# The minimum direct gap and ionisation energy of films that contain oxygen, as calculated

Below, the minimum direct gap and ionisation energy are listed for 6 films that contain oxygen. These values were obtained from calculations with vdW-DF-C09 in SIESTA. The crystal structures had been relaxed with HSE06 before these calculations were made.

```
crystal           crystal structure   film  minimum direct gap (eV)  ionisation energy (eV)
TiO2(110)                      Pbcn  3.5 Å                    3.326                     7.5
CaWO4(101)                   I4_1/a  4.7 Å                    5.140                     7.0
ZnGeO3(100)                    Pnma  5.1 Å                    1.569                     6.2
La2MgHfO6(11-20)                R-3  8.6 Å                    3.763                     5.7
Ca2PtO4(100)                   Pbam  5.7 Å                    0.611                     3.7
Ba4P2O(110)                    Cmce  6.5 Å                    1.210                     1.7
```

A tendency can be seen for the minimum direct gap to be larger where the ionisation energy is higher. Against this tendency, TiO2(110) has a higher ionisation energy than CaWO4(101) (7.5 eV against 7.0 eV) and still a smaller minimum direct gap (3.326 eV against 5.140 eV).